# Minimum direct gap and ionisation energy of films that contain silicon

GPAW was used to calculate the minimum direct gap and ionisation energy of 8 films that contain silicon with PBE0@PBE, and the results were entered in the table. Structural relaxation had been carried out earlier with a different method, PBEsol.

```
crystal,crystal structure,film,minimum direct gap (eV),ionisation energy (eV)
SiGeN2O(010),Cc,8.5 Å,4.564,7.85
HfSiO4(110),I4_1/amd,9.3 Å,7.060,9.57
SnSiO4(010),Cmmm,6.4 Å,4.137,9.26
Y2Si2O7(110),C2/m,5.4 Å,6.237,7.85
SiGeO4(110),I4_1md,6.5 Å,5.628,10.24
Si2Ge3Sn(100),I-4m2,"6.1 Å, H-capped",2.385,5.17
ZrSiO4(110),I4_1/amd,9.4 Å,7.161,9.49
SiTe2(110),I-42d,15.5 Å,2.358,6.21
```

No crystal in the table exceeded ZrSiO4(110) in minimum direct gap, which came to 7.161 eV, and none fell below SiTe2(110), at 2.358 eV. A higher ionisation energy mostly went together with a larger minimum direct gap. The tendency did not hold for SiGeO4(110) and ZrSiO4(110). With a higher ionisation energy (10.24 eV against 9.49 eV), SiGeO4(110) nevertheless had the smaller minimum direct gap of the two (5.628 eV against 7.161 eV).